## The band gap, longitudinal speed of sound and Poisson's ratio of crystals of space group I-4

Calculations with PBE in GPAW gave the band gap, longitudinal speed of sound and Poisson's ratio of 9 crystals of space group I-4. The table below shows the results.

```
crystal     band gap (eV)  longitudinal speed of sound (km/s)  Poisson's ratio
CaGa2Se4            2.221                                2.90             0.29
Ga2CdTe4            1.063                                2.93             0.25
Ga2CdSe4            1.335                                3.38             0.26
ZnAg2SiSe4          0.757                                3.77             0.35
AlInCu2Se4          0.199                                4.24             0.32
Zn2SiGeAs4          0.404                                4.92             0.24
Ca2WSeO8            3.851                                4.96             0.30
LuYV2O8             2.564                                6.19             0.32
Li2AlBS4            3.139                                6.68             0.29
```

In this table, the longitudinal speed of sound and the Poisson's ratio show no clear relation. The mean Poisson's ratio is 0.27 for the 3 crystals that contain gallium. It is 0.30 for the rest.